The table below lists the defect formation energy, outward shift of the neighbours and maximum shift of a host atom of 8 point defects in crystals that contain chlorine, all calculated with MACE-MPA-0+D3(BJ) in MACE 0.3.16.

```
crystal    crystal structure                                      defect  defect formation energy (eV)  mean outward shift of neighbours (Å)  max. shift of a host atom (Å)
AgCl               rock salt                Ag vacancy, cell of 31 atoms                         0.200                                 0.067                          0.067
MgCl2              CdI2 type                Mg vacancy, cell of 26 atoms                         7.277                                 0.079                          0.081
LiCl               rock salt                Li vacancy, cell of 31 atoms                         4.404                                 0.110                          0.111
RbNiCl3             P6_3/mmc                Cl vacancy, cell of 29 atoms                         1.977                                 0.137                          0.140
CsK3Cl4                Pm-3m                 K vacancy, cell of 31 atoms                         3.200                                 0.193                          0.216
Nb2Br5Cl3                 Cm  Cl vacancy (site 2 of 3), cell of 29 atoms                         2.631                                 0.257                          0.258
Ta2Br5Cl3                 Cm  Br vacancy (site 2 of 3), cell of 29 atoms                         2.442                                 0.446                          0.448
HfTiCl8                   P2  Cl vacancy (site 3 of 4), cell of 29 atoms                         2.159                                 0.477                          0.640
```

Sorting by maximum shift of a host atom and sorting by outward shift of the neighbours give the same order for every crystal in the table. All defects here are neutral. Their energies are given for atoms exchanged with the pure elements.